Listed below are 8 crystals that contain germanium with their volume per atom, density and band gap, as calculated with PBEsol in the unnamed code. The mean atomic mass was not a calculated result. It followed directly from the chemical formula. The band gaps from PBEsol were likely to be smaller than measured ones, which is usual for this method.

```
crystal     structure  volume per atom (Å³)  density (g/cm³)  band gap (eV)  mean atomic mass (u)
WSiGe              Cm                  14.1            11.15          0.000                  94.9
MnPdGe          P-62m                  14.2             9.11          0.000                  78.0
GeB              Iba2                  12.9             5.37          0.000                  41.7
CdGeP2          I-42d                  22.1             4.64          0.814                  61.7
V2GeO4F2         Pnma                  11.2             4.55          0.000                  30.7
Mg4SiGeO8       F-43m                   9.8             3.96          3.872                  23.3
Mg2SiGeAs4        I-4                  23.9             3.89          1.092                  56.1
SiGe5P8            Cc                  20.8             3.64          0.162                  45.6
```

A larger band gap mostly went together with a lower density. Compared with SiGe5P8, Mg4SiGeO8 had a larger band gap, 3.872 eV against 0.162 eV, but a higher density, 3.96 g/cm³ against 3.64 g/cm³, contrary to the tendency.